Calculated distance to the site's neighbours, change in volume per atom and maximum gap near the Fermi level for indium-doped crystals

The table lists the distance to the site's neighbours, change in volume per atom and maximum gap near the Fermi level of 14 indium-doped crystals, calculated with r2SCAN+D3(BJ)-ATM in the unnamed code.

\begin{tabular}{lrrrrr}
\hline
crystal & crystal structure & defect & mean distance to neighbours (Å) & change in volume (\%) & max. gap near the Fermi level (eV) \\
\hline
GeO2 & Pbcn & In-doped, cell of 24 atoms & 2.095 & 5.151 & 2.51 \\
MgSiO3 & Cmcm & In-doped, cell of 60 atoms & 2.074 & 3.540 & 5.47 \\
Sc2Ge2O7 & C2/m & In-doped, cell of 33 atoms & 2.007 & 3.312 & 3.48 \\
MgWO4 & P2/c & In-doped, cell of 24 atoms & 2.158 & 2.965 & 3.64 \\
ZnAg2SiO4 & Pc & In-doped, cell of 32 atoms & 2.057 & 2.842 & 0.81 \\
MgCu2SiS4 & Pmn2\_1 & In-doped, cell of 32 atoms & 2.435 & 2.839 & 2.12 \\
Mg2Zn2Hg3Te7 & Cm & In-doped, cell of 28 atoms & 2.884 & 2.742 & 0.73 \\
Mg5ZnO6 & Amm2 & In-doped, cell of 48 atoms & 2.144 & 2.377 & 2.26 \\
Si5GeC4 & I-4 & In-doped, cell of 40 atoms & 2.208 & 2.375 & 1.12 \\
SiC & zinc blende & In-doped, cell of 54 atoms & 2.118 & 1.887 & 1.35 \\
ZnCu2GeS4 & Pmn2\_1 & In-doped, cell of 32 atoms & 2.444 & 1.784 & 0.95 \\
Zn2Si2As3P & C2 & In-doped, cell of 48 atoms & 2.552 & 1.357 & 1.40 \\
ZrO2 & P2\_1/c & In-doped, cell of 48 atoms & 2.220 & 0.644 & 4.03 \\
HfS2 & CdI2 type & In-doped, cell of 27 atoms & 2.621 & -0.925 & 1.39 \\
\hline
\end{tabular}

The distance to the site's neighbours is largest for In-doped Mg2Zn2Hg3Te7 (2.884 Å) and smallest for In-doped Sc2Ge2O7 (2.007 Å). As a rule, a larger distance to the site's neighbours goes with a smaller change in volume per atom, though not in every case. In-doped Mg2Zn2Hg3Te7 and In-doped ZrO2 run against this tendency. Although the distance to the site's neighbours of In-doped Mg2Zn2Hg3Te7 is larger, 2.884 Å as against 2.220 Å, its change in volume per atom (2.742 %) is larger than that of In-doped ZrO2 (0.644 %). Another exception is In-doped MgCu2SiS4. Its distance to the site's neighbours of 2.435 Å is larger than the 2.118 Å of In-doped SiC, yet its change in volume per atom, 2.839 %, is larger than that of In-doped SiC (1.887 %). Among the 7 crystals that contain oxygen, the distance to the site's neighbours averages 2.108 Å, and among the others it averages 2.466 Å.